Calculations with PET-OMAD-S in UPET give the c-axis thermal expansion coefficient at 300 K, transverse speed of sound and elastic constant C11 of the 6 crystals that contain germanium shown in the table.

```
crystal    structure  c-axis thermal expansion coefficient at 300 K (×10⁻⁶/K)  transverse speed of sound (km/s)  C11 (GPa)
BaGe2      CdI2 type                                                        9                             2.204      84.62
SrGe2      CdI2 type                                                      -42                             2.237      88.71
Si2Ge           P3m1                                                        3                             3.723     151.03
ZnGeN2          R-3m                                                       12                             3.768     454.99
CaMgGe2O6        R-3                                                        5                             3.979     283.31
GeSiC2         P-4m2                                                        4                             5.803     432.08
```

Reading down the transverse speed of sound column, the highest value is that of GeSiC2, 5.803 km/s, and the lowest value is that of BaGe2, 2.204 km/s. Crystals with a higher elastic constant C11 tend to have a higher transverse speed of sound as well. An exception: ZnGeN2 has a higher elastic constant C11 than CaMgGe2O6 (454.99 GPa and 283.31 GPa), but the transverse speed of sound of ZnGeN2, 3.768 km/s, is lower than that of CaMgGe2O6, 3.979 km/s.